**Calculated band gap, maximum zone-centre phonon frequency without LO shift and mean nearest-neighbour distance of crystals of space group Cmmm that contain oxygen**

Listed below are the band gap, maximum zone-centre phonon frequency without LO shift and mean nearest-neighbour distance of 6 crystals of space group Cmmm that contain oxygen. None of the values is taken from experiment: each was calculated with PBEsol, with Quantum ESPRESSO used for the runs.

\begin{tabular}{lrrr}
\hline
crystal & band gap (eV) & max. phonon at Γ, no LO shift (cm⁻¹) & mean nearest-neighbour distance (Å) \\
\hline
Ca3CdO4 & 2.65 & 467.9 & 2.358 \\
ZrSnO4 & 2.11 & 744.3 & 2.079 \\
ZrTiO4 & 2.14 & 784.6 & 1.985 \\
YNbO4 & 2.32 & 785.0 & 2.018 \\
TaAlO4 & 1.87 & 843.1 & 1.943 \\
TiCO4 & 0.00 & 874.8 & 1.714 \\
\hline
\end{tabular}

As a rule, though not without exceptions, the mean nearest-neighbour distance is larger for those crystals whose band gap is larger. Exceptions do occur. For ZrTiO4, a band gap of 2.14 eV is found together with a mean nearest-neighbour distance of 1.985 Å, and for ZrSnO4, a band gap of 2.11 eV together with a mean nearest-neighbour distance of 2.079 Å. Thus ZrTiO4 has the larger band gap, but its mean nearest-neighbour distance is smaller. The largest band gap in the table is found for Ca3CdO4, at 2.65 eV, and the smallest band gap for TiCO4, at 0.00 eV.